Computed work function and mean nearest-neighbour distance for films with (11-20) faces

This table collects the work function and mean nearest-neighbour distance of 12 films with (11-20) faces. Each value was calculated in CP2K 2026.2 with PBE.

| crystal | crystal structure | film | work function (eV) | mean nearest-neighbour distance (Å) |
|---|---|---|---|---|
| Ge2As3P5(11-20) | – | 9 Å, Ge at the surface | 4.9 | 2.4092 |
| Ni2TeSe(11-20) | – | 8 Å, Se at the surface | 5.0 | 2.4748 |
| AlB2(11-20) | P6/mmm | 6.0 Å | 4.9 | 1.9066 |
| Nb2N(11-20) | P-31m | 7.8 Å | 3.5 | 2.1156 |
| Li(11-20) | – | 8 Å, Li at the surface | 3.0 | 2.9934 |
| ScInN2(11-20) | R-3m | 8.2 Å | 4.0 | 2.1931 |
| TaN(11-20) | – | 9 Å, Ta at the surface | 4.5 | 2.1547 |
| TaNbC2(11-20) | P-6m2 | 9.1 Å | 4.0 | 2.1597 |
| NbN(11-20) | WC type | 7.3 Å | 4.0 | 2.1578 |
| NbVN2(11-20) | P3m1 | 6.2 Å | 4.2 | 1.8995 |
| TiCuO2(11-20) | R-3m | 4.4 Å | 3.5 | 1.9082 |
| Al2CO(11-20) | R3m | 4.8 Å | 4.3 | 1.8603 |

Here the work function varies without clear regard to the mean nearest-neighbour distance. With 5.0 eV, the work function of Ni2TeSe(11-20) is the largest in the table. That of Li(11-20), 3.0 eV, is the smallest. AlB2(11-20) and TiCuO2(11-20) differ little in mean nearest-neighbour distance (1.9066 Å and 1.9082 Å) but markedly in work function (4.9 eV and 3.5 eV).